### Values of maximum shift of a host atom and defect formation energy for point defects in crystals that contain indium

Listed below are 10 point defects in crystals that contain indium with their maximum shift of a host atom and defect formation energy. All values were computed with PBE using VASP 6.6.1.

<table>
<tr><th>crystal</th><th>crystal structure</th><th>defect</th><th>max. shift of a host atom (Å)</th><th>defect formation energy (eV)</th></tr>
<tr><td>ZnIn6GeN8</td><td>P3m1</td><td>N vacancy (site 4 of 4), cell of 31 atoms</td><td>0.08</td><td>1.50</td></tr>
<tr><td>AlInSbAs</td><td>Pmm2</td><td>As-on-In antisite, cell of 32 atoms</td><td>0.09</td><td>1.20</td></tr>
<tr><td>AlInCu2O4</td><td>Pnnm</td><td>Cu vacancy, cell of 31 atoms</td><td>0.11</td><td>1.13</td></tr>
<tr><td>AlGaInAs3</td><td>P3m1</td><td>In-on-Ga antisite, cell of 24 atoms</td><td>0.15</td><td>0.23</td></tr>
<tr><td>Ga4InSb5</td><td>R3m</td><td>Ga-on-Sb antisite (site 3 of 5), cell of 30 atoms</td><td>0.19</td><td>0.98</td></tr>
<tr><td>GaInO3</td><td>R3c</td><td>Ga vacancy, cell of 39 atoms</td><td>0.28</td><td>8.44</td></tr>
<tr><td>AlInTe2</td><td>R-3m</td><td>Al-on-Te antisite, cell of 28 atoms</td><td>0.43</td><td>1.69</td></tr>
<tr><td>LiInMo3O8</td><td>P3m1</td><td>O vacancy (next to 1 Li), cell of 25 atoms</td><td>0.45</td><td>5.40</td></tr>
<tr><td>In2BiSbTe6</td><td>–</td><td>In-on-Te antisite (next to 2 Bi and 1 In), sheet, cell of 20 atoms</td><td>0.54</td><td>1.14</td></tr>
<tr><td>GaIn5N6</td><td>P3m1</td><td>H interstitial, cell of 37 atoms</td><td>0.57</td><td>0.29</td></tr>
</table>

The maximum shift of a host atom is largest for the H interstitial in GaIn5N6 and smallest for the N vacancy in ZnIn6GeN8, at 0.57 Å and 0.08 Å respectively. No clear relation between maximum shift of a host atom and defect formation energy appears in this table.